Computed c-axis product of resistivity and mean free path, mean nearest-neighbour distance and c-axis Drude plasma energy: crystals that contain titanium

Using VASP 6.6.1 with PBE, we computed c-axis product of resistivity and mean free path, mean nearest-neighbour distance and c-axis Drude plasma energy for 11 crystals that contain titanium. The values follow.

<table>
<tr><th>crystal</th><th>structure</th><th>c-axis product of resistivity and mean free path (×10⁻¹⁶ Ω m²)</th><th>mean nearest-neighbour distance (Å)</th><th>c-axis Drude plasma energy (eV)</th></tr>
<tr><td>TiW2</td><td>I4/mmm</td><td>12.671</td><td>2.727</td><td>4.41</td></tr>
<tr><td>TiCrC</td><td>R3m</td><td>12.745</td><td>2.009</td><td>3.35</td></tr>
<tr><td>Ti2Ag</td><td>I4/mmm</td><td>10.171</td><td>2.841</td><td>4.39</td></tr>
<tr><td>TiPd2</td><td>I4/mmm</td><td>21.681</td><td>2.689</td><td>3.24</td></tr>
<tr><td>TiTaWC3</td><td>I4mm</td><td>23.457</td><td>2.143</td><td>3.58</td></tr>
<tr><td>TiAl</td><td>WC type</td><td>11.932</td><td>2.856</td><td>3.54</td></tr>
<tr><td>ZrTiC2</td><td>P4/mmm</td><td>25.419</td><td>2.266</td><td>3.35</td></tr>
<tr><td>Ti2Cu2Ag</td><td>R3m</td><td>12.791</td><td>2.737</td><td>3.74</td></tr>
<tr><td>TiAl2Ag</td><td>P4/mmm</td><td>10.254</td><td>2.813</td><td>4.98</td></tr>
<tr><td>TiAgRuW</td><td>P4mm</td><td>43.225</td><td>2.692</td><td>2.23</td></tr>
<tr><td>TiW4</td><td>I4/m</td><td>7.795</td><td>2.741</td><td>6.23</td></tr>
</table>

Crystals whose c-axis Drude plasma energy is higher tend to have a smaller c-axis product of resistivity and mean free path. This does not hold for TiTaWC3 and TiCrC. Although TiTaWC3 has the higher c-axis Drude plasma energy (3.58 eV against 3.35 eV), its c-axis product of resistivity and mean free path of 23.457 ×10⁻¹⁶ Ω m² is larger than the 12.745 ×10⁻¹⁶ Ω m² of TiCrC. Likewise, Ti2Cu2Ag has a higher c-axis Drude plasma energy than TiAl (3.74 eV versus 3.54 eV) but a larger c-axis product of resistivity and mean free path (12.791 ×10⁻¹⁶ Ω m² versus 11.932 ×10⁻¹⁶ Ω m²).